**Crystals that contain sulfur: bulk modulus, mean nearest-neighbour distance and Young's modulus**

This table covers 14 crystals that contain sulfur. Listed are bulk modulus, mean nearest-neighbour distance and Young's modulus, calculated at the PET-MAD-S 1.6 level with UPET 0.3.1.

| crystal | structure | bulk modulus (GPa) | mean nearest-neighbour distance (Å) | Young's modulus (GPa) |
|---|---|---|---|---|
| Mg3Hg2SeS4 | R3m | 54.1 | 2.50 | 44.44 |
| KTiS2 | P-3m1 | 61.1 | 2.65 | 91.96 |
| Na2LiSc3S6 | P2/m | 76.6 | 2.55 | 128.88 |
| ZrSnS4 | Imma | 43.0 | 2.57 | 64.61 |
| MgCu2SeS2 | I-4m2 | 71.8 | 2.30 | 48.37 |
| Cd2HgSeS2 | P3m1 | 54.1 | 2.58 | 40.72 |
| Li2LuBiS4 | C2/m | 47.2 | 2.69 | 73.21 |
| Zn4TeSe2S | P3m1 | 59.3 | 2.44 | 74.36 |
| GeSnTeS | Cm | 23.6 | 2.60 | 37.06 |
| Mg3CdSeS3 | Pmm2 | 56.0 | 2.48 | 52.08 |
| ZnBeS2 | P3m1 | 83.5 | 2.16 | 115.14 |
| Sn7Se5S2 | C2/m | 50.9 | 2.96 | 66.59 |
| Cd4Te2SeS | Pm | 43.8 | 2.65 | 35.25 |
| Zn6TeSe3S2 | P3m1 | 61.9 | 2.41 | 76.31 |

Sn7Se5S2 has the largest mean nearest-neighbour distance, 2.96 Å, and ZnBeS2 the smallest, 2.16 Å. In most pairs of crystals, the one with the larger mean nearest-neighbour distance has the lower bulk modulus. Compare Sn7Se5S2 and GeSnTeS: Sn7Se5S2 has the larger mean nearest-neighbour distance (2.96 Å, 2.60 Å), yet its bulk modulus of 50.9 GPa is higher than that of GeSnTeS, 23.6 GPa. KTiS2 and Mg3Hg2SeS4 also break the tendency. KTiS2 has the larger mean nearest-neighbour distance of the two, 2.65 Å against 2.50 Å, but its bulk modulus of 61.1 GPa is higher than the 54.1 GPa of Mg3Hg2SeS4. With almost equal mean nearest-neighbour distance (2.58 Å, 2.60 Å), Cd2HgSeS2 and GeSnTeS still differ in bulk modulus, at 54.1 GPa and 23.6 GPa.